### Crystals that contain aluminium and their Debye temperature, effective hole mass and minimum direct gap

Below, 9 crystals that contain aluminium are listed together with their Debye temperature, effective hole mass and minimum direct gap. All values were obtained from calculations with HSE06 in VASP.

```
crystal,structure,elastic Debye temperature (K),hole mass (mₑ),minimum direct gap (eV)
AlN,wurtzite,961,0.67,5.64
NbAlPb2O6,Fm-3m,487,0.42,3.76
MgZrAlIr,F-43m,378,0.56,2.03
AlAgS2,P3m1,350,0.66,2.96
AlCuTe2,I-42d,245,0.33,2.20
Mg2AlAgSe4,I-42m,241,1.51,2.92
AlAgTe2,I-42d,197,0.33,2.07
AlAgTe2,P-4m2,194,0.31,1.45
AlCd2AgTe4,I-42m,178,0.35,1.76
```

A larger minimum direct gap is in general accompanied by a higher Debye temperature. One departure is seen for Mg2AlAgSe4, whose minimum direct gap of 2.92 eV is larger than the 2.03 eV of MgZrAlIr, while its Debye temperature of 241 K is lower than the 378 K of MgZrAlIr. A mean Debye temperature of 232 K is found for the 5 crystals that contain silver. The others average 518 K.